Crystals of 5 elements: density, formation energy, band gap and volume per atom

For 16 crystals of 5 elements, the density, formation energy, band gap and volume per atom were computed at the r2SCAN level in VASP 6.6.1 and are listed here.

| crystal | density (g/cm³) | formation energy (eV/atom) | band gap (eV) | volume per atom (Å³) |
|---|---|---|---|---|
| Na2HgSnSe3S (Cm) | 4.8 | -0.743 | 0.789 | 27.29 |
| La3YTa2Nb2O16 (C2) | 6.7 | -3.526 | 4.208 | 13.46 |
| Ba2Ca2BiSbS (I4mm) | 4.7 | -1.592 | 0.860 | 36.08 |
| SrLiZrNbO6 (F-43m) | 4.7 | -3.145 | 2.887 | 13.27 |
| Sc2TaNbRu4Si4 (Pm) | 8.0 | -0.820 | 0.000 | 15.25 |
| CsBe2BO3F2 (R32) | 3.4 | -3.069 | 6.682 | 13.62 |
| AlGa3Te2Se2S2 (P1) | 4.3 | -0.739 | 2.210 | 27.44 |
| Mg2Cd2Te2SeS (Pmm2) | 4.5 | -0.956 | 1.607 | 29.84 |
| ZrHfTiGeO8 (P222) | 6.9 | -3.220 | 3.319 | 10.32 |
| In2CdSnAsP3 (Cm) | 5.0 | -0.274 | 0.669 | 26.29 |
| SrCaHfPbO6 (F-43m) | 7.1 | -2.714 | 3.273 | 14.27 |
| Al2GaIn5Sb2N6 (Pm) | 6.2 | -0.388 | 0.000 | 17.16 |
| BaSrHfSnO6 (P4/n) | 7.4 | -3.136 | 4.901 | 13.90 |
| Ti4NbW2MoSi8 (Amm2) | 6.8 | -0.328 | 0.000 | 14.80 |
| KLaHfTiO6 (F-43m) | 6.5 | -3.450 | 2.859 | 12.79 |
| CdAg2HgAs2S6 (P1) | 5.3 | -0.288 | 1.644 | 22.62 |

In most cases, the crystals with the larger band gap showed the lower formation energy. The trend did not hold for CdAg2HgAs2S6 and Sc2TaNbRu4Si4: CdAg2HgAs2S6 had the larger band gap (1.644 eV, against 0.000 eV for Sc2TaNbRu4Si4), but its formation energy, -0.288 eV/atom, was higher than that of Sc2TaNbRu4Si4, -0.820 eV/atom.